# Crystals of four elements: maximum zone-centre phonon frequency without LO shift and effective hole mass

Below are 8 crystals of four elements. The maximum zone-centre phonon frequency without LO shift and effective hole mass in the table come from PBE calculations run in VASP.

| crystal | structure | max. phonon at Γ, no LO shift (cm⁻¹) | hole mass (mₑ) |
|---|---|---|---|
| BaBIF4 | F-43m | 987.75 | 4.4 |
| Na2TaSbO6 | R-3 | 864.08 | 2.6 |
| Ca2ZrHfO6 | R3m | 831.94 | 1.5 |
| Ti2InAgO6 | I-42m | 765.26 | 2.2 |
| Y2AlInN4 | I-4m2 | 578.14 | 0.8 |
| BaLaGaO4 | I4mm | 551.56 | 1.6 |
| Al4GaAsP4 | Cm | 427.57 | 0.3 |
| KBa4P3O | I4/mcm | 372.50 | 0.8 |

There is a tendency for the maximum zone-centre phonon frequency without LO shift to be higher where the effective hole mass is larger. An exception to this is Ti2InAgO6 compared with Ca2ZrHfO6. Its effective hole mass is larger (2.2 mₑ against 1.5 mₑ), and still its maximum zone-centre phonon frequency without LO shift (765.26 cm⁻¹) is lower than that of Ca2ZrHfO6 (831.94 cm⁻¹). The effective hole mass ranges from 0.3 mₑ for Al4GaAsP4 up to 4.4 mₑ for BaBIF4.